### Computed electron affinity, ionisation energy and band gap for a set of films with (110) faces

Here we compare 10 films with (110) faces in terms of their electron affinity, ionisation energy and band gap. The values were computed with HSE03, using VASP 6.6.1. Before these calculations, all structures were relaxed with r2SCAN.

```
crystal,crystal structure,film,electron affinity (eV),ionisation energy (eV),band gap (eV)
ZrCoBi(110),half-Heusler,4.4 Å,3.486,4.0,0.6
ZnSnSb2(110),I-42d,8.9 Å,4.329,4.8,0.4
GaCuTe2(110),I-42d,8.5 Å,3.670,5.2,1.5
Si2GeC(110),I-42d,3.5 Å,4.096,5.2,1.1
BSb(110),zinc blende,3.7 Å,3.908,5.2,1.3
BAs(110),zinc blende,11.8 Å,4.735,5.5,0.7
Ga3AsN2(110),Cmc2_1,10.3 Å,3.871,5.8,1.9
CuInS2(110),I-42d,5.8 Å,4.055,5.8,1.7
AlP(110),zinc blende,17.4 Å,4.356,6.1,1.7
TlPbI3(110),Cmcm,4.4 Å,4.350,6.5,2.2
```

The band gap and the ionisation energy broadly go together: where the band gap is larger, the ionisation energy is usually higher as well. One exception is GaCuTe2(110): its band gap of 1.5 eV is larger than that of BAs(110) (0.7 eV), but its ionisation energy, 5.2 eV, is lower than the 5.5 eV of BAs(110).